## Crystals of space group P-4m2 that contain sulfur: calculated density, minimum direct gap and lattice parameter a

The values in the table were obtained from rev-vdW-DF2 calculations in CP2K and cover the density, minimum direct gap and lattice parameter a of 6 crystals of space group P-4m2 that contain sulfur. The mean atomic mass in the table was not a result of the calculations but followed from the formula of each crystal.

\begin{tabular}{lrrrr}
\hline
crystal & density (g/cm³) & minimum direct gap (eV) & mean atomic mass (u) & a (Å) \\
\hline
Zn2SeS & 4.6 & 1.336 & 60 & 3.950 \\
CdPbS2 & 5.1 & 1.268 & 96 & 4.391 \\
CdZnS2 & 4.4 & 1.210 & 60 & 3.987 \\
CdSnS2 & 4.0 & 0.902 & 74 & 4.338 \\
Zn2TeS & 4.9 & 0.715 & 73 & 4.119 \\
Cd2SeS & 5.0 & 0.575 & 84 & 4.282 \\
\hline
\end{tabular}

On the whole, the lattice parameter a was larger where the mean atomic mass was higher, although the tendency was not strict. Comparing Cd2SeS with CdSnS2 went against the tendency: the mean atomic mass of Cd2SeS was higher (84 u against 74 u), yet its lattice parameter a was smaller (4.282 Å against 4.338 Å). The lattice parameter a ranged from 3.950 Å for Zn2SeS to 4.391 Å for CdPbS2, so these two crystals had the smallest and the largest lattice parameter a in the set. Among the crystals in the table, 3 contain zinc. Their mean lattice parameter a came to 4.019 Å, while the remaining crystals averaged 4.337 Å.